### Table of change in volume per atom and distance to the site's neighbours for point defects in crystals that contain aluminium

We calculated the change in volume per atom and distance to the site's neighbours of 12 point defects in crystals that contain aluminium with PET-OMat-S, using UPET. The results are listed below.

```
crystal	crystal structure	defect	change in volume (%)	mean distance to neighbours (Å)
Al2S3	Cc	N-doped, cell of 30 atoms	-1.47	1.7907
Al3Ga2N5	R-3m	25% Si	0.10	1.9668
LuAlO3	R3m	Ti-doped, cell of 35 atoms	-2.11	2.0513
Al2Ga3N5	Cm	Sn-doped, cell of 30 atoms	2.56	2.0697
AlGaIn2O6	R3	Mg-doped, cell of 40 atoms	1.60	2.1093
K8LiAlP4	C2/m	12.5% Ge	2.12	2.5088
AlCu	C2/m	Ni-doped, cell of 30 atoms	-0.62	2.5690
AlP	zinc blende	Pb-doped, cell of 32 atoms	1.85	2.6263
AlGaIn2Sb4	R3m	Zn-doped, cell of 32 atoms	-0.43	2.6907
LaAl2Ge2	P-3m1	In-doped, cell of 30 atoms	1.69	2.7106
LiAl	R-3m	6.25% Mg, +2% biaxial strain in the (111) plane	0.50	2.8295
Nb3Al	Pm-3n	Si-doped, cell of 32 atoms	-0.58	2.8707
```

Sn-doped Al2Ga3N5 has the largest change in volume per atom in the table, 2.56 %, and Ti-doped LuAlO3 has the smallest change in volume per atom, -2.11 %. Knowing the distance to the site's neighbours of a crystal in this table tells little about its change in volume per atom.